Listed below are 11 point defects in crystals that contain oxygen together with their maximum atomic spin moment and maximum gap near the Fermi level. All values were obtained from vdW-DF-cx calculations performed in SIESTA 5.4.2. Before the present calculations, each structure was relaxed with r2SCAN.

| crystal | crystal structure | defect | max. spin moment of an atom (μB) | max. gap near the Fermi level (eV) |
|---|---|---|---|---|
| CaH2CClO3 | C2/m | La-doped, cell of 32 atoms | 0.21 | 3.172 |
| MgO2 | Pa-3 | 3.12% B | 0.14 | 1.980 |
| BiFeO3 | R3c | Cr-doped, cell of 30 atoms | 3.70 | 0.577 |
| SnSiO4 | P2_1 | Bi-doped, cell of 24 atoms | 0.22 | 1.917 |
| SnO2 | I4_1/amd | N-doped, cell of 30 atoms | 0.88 | 1.161 |
| Li3BiO4 | P2/c | Li vacancy (site 2 of 3), cell of 31 atoms | 0.18 | 1.573 |
| YScSi2O7 | C2 | Bi-doped, cell of 33 atoms | 0.33 | 2.831 |
| CuPbAsO4 | P-1 | Cu-on-Pb antisite, cell of 28 atoms | 0.39 | 2.025 |
| Al2SiO5 | P-1 | Al vacancy (site 4 of 4), cell of 31 atoms | 0.56 | 5.221 |
| In2O3 | R-3c | 6.25% Li | 0.18 | 1.294 |
| Y2O3 | Ia-3 | Pb-doped, cell of 40 atoms | 0.22 | 2.872 |

The Al vacancy in Al2SiO5 shows the largest maximum gap near the Fermi level in the set, 5.221 eV, while Cr-doped BiFeO3 shows the smallest, 0.577 eV. The maximum gap near the Fermi level does not follow the maximum atomic spin moment in any evident way within this set. For the 3 crystals that contain silicon, the maximum gap near the Fermi level averages 3.323 eV. The other crystals average 1.832 eV.